**Table of maximum atomic spin moments, crystals that contain iron**

Calculated values of maximum atomic spin moments follow for 9 crystals that contain iron. Method: PBE. Program: SIESTA. Before these calculations, the structures were relaxed with PBEsol. Unlike the other columns, mean atomic mass is not a calculated value. It is set by the formula.

| crystal | structure | max. spin moment of an atom (μB) | mean atomic mass (u) |
|---|---|---|---|
| Ga3FeO6 | R3 | 3.988 | 36.1 |
| FePt3 | Cu3Au type | 3.244 | 160.3 |
| InFe3Co4 | Pmmm | 2.874 | 64.8 |
| BiFeO3 | cubic perovskite | 2.643 | 62.6 |
| Fe3Si | Fm-3m | 2.481 | 48.9 |
| Fe5CuSe6 | P-3m1 | 2.287 | 68.0 |
| ZrFe2 | cubic Laves | 1.777 | 67.6 |
| Fe3NiB4 | Imm2 | 1.463 | 33.7 |
| Ta3Nb3Fe7 | R3m | 1.433 | 93.3 |

In this table the maximum atomic spin moment and the mean atomic mass show no clear relation. The maximum atomic spin moment of Ga3FeO6 is the largest in the set (3.988 μB). The maximum atomic spin moment of Ta3Nb3Fe7 is the smallest (1.433 μB).